The table lists the longitudinal speed of sound, maximum zone-centre phonon frequency without LO shift and shear modulus of 18 crystals that contain lead, calculated with PET-OMAD-S in UPET. Keep in mind that such calculations do not show whether a crystal can be made. Some of the crystals listed exist only on paper.

```
crystal             structure  longitudinal speed of sound (km/s)  max. phonon at Γ, no LO shift (cm⁻¹)  shear modulus (GPa)
LaPb3              Cu3Au type                                 2.3                                102.83                    9
RbPbI3       cubic perovskite                                 2.3                                 79.06                    6
NaPb                   P4/mmm                                 2.5                                155.27                   13
LaAgPb2                P4/nmm                                 2.8                                125.03                   20
SnPb3Te3Se             P4/mmm                                 2.9                                115.86                   20
GeSn2Pb                  P3m1                                 3.0                                197.96                   14
ZnPbTe2                  R-3m                                 3.0                                119.61                   18
CdPb2Te2S               P-3m1                                 3.1                                182.22                   20
Sn2Pb6TeSe7                Pm                                 3.1                                137.69                   22
GePb2C                 Pmn2_1                                 3.2                                469.37                   24
Ge2SnPb                 P-4m2                                 3.2                                210.46                   17
LuPd2Pb               Heusler                                 3.3                                110.59                   24
Pb5SeS4                  Immm                                 3.3                                205.97                   24
ZnPbSe2                  R-3m                                 3.4                                160.10                   20
CdPb5S6                  C2/m                                 3.4                                236.95                   24
MgSnPbSe3                P3m1                                 3.6                                226.71                   25
HfPdPb           half-Heusler                                 3.7                                175.63                   45
GePbC2                  P-4m2                                 5.3                                638.76                   79
```

GePbC2 has the highest shear modulus in the table, 79 GPa, and RbPbI3 has the lowest shear modulus, 6 GPa. Crystals with a higher longitudinal speed of sound mostly have a higher shear modulus as well. ZnPbSe2 and GePb2C go against this tendency. ZnPbSe2 has the higher longitudinal speed of sound (3.4 km/s against 3.2 km/s), yet its shear modulus is lower: 20 GPa against 24 GPa.